Table of density and volume per atom for crystals that contain silver

The following table gathers 6 crystals that contain silver, together with their density and volume per atom as calculated at the PBE level in GPAW. Unlike the other columns, the mean atomic mass was not calculated but simply follows from the formula of each crystal.

```json
[
  {"crystal": "Cu3Ag3Sn2", "structure": "Amm2", "density (g/cm³)": 9.1, "volume per atom (Å³)": 17.182, "mean atomic mass (u)": 94},
  {"crystal": "LiAgPbN2", "structure": "P-4m2", "density (g/cm³)": 7.4, "volume per atom (Å³)": 15.614, "mean atomic mass (u)": 70},
  {"crystal": "AgO2", "structure": "Fd-3m", "density (g/cm³)": 4.9, "volume per atom (Å³)": 15.768, "mean atomic mass (u)": 47},
  {"crystal": "LuInAg2", "structure": "Heusler", "density (g/cm³)": 10.1, "volume per atom (Å³)": 20.778, "mean atomic mass (u)": 126},
  {"crystal": "Ag2Te", "structure": "F-43m", "density (g/cm³)": 7.8, "volume per atom (Å³)": 24.351, "mean atomic mass (u)": 114},
  {"crystal": "InAg2SbO5", "structure": "P4mm", "density (g/cm³)": 6.6, "volume per atom (Å³)": 14.976, "mean atomic mass (u)": 59}
]
```

- The volume per atom ranges from 14.976 Å³ for InAg2SbO5 up to 24.351 Å³ for Ag2Te.
- If you plot the volume per atom against the mean atomic mass, most points follow a rising trend, so a higher mean atomic mass usually means a larger volume per atom.
- Not every pair follows the trend. Compare LiAgPbN2 and AgO2: the mean atomic mass is 70 u for LiAgPbN2 and 47 u for AgO2, while the volume per atom is 15.614 Å³ and 15.768 Å³, so here the volume per atom is smaller for the crystal whose mean atomic mass is higher.

Keep in mind that PBE usually gives slightly larger volumes than measured, and therefore slightly too low densities.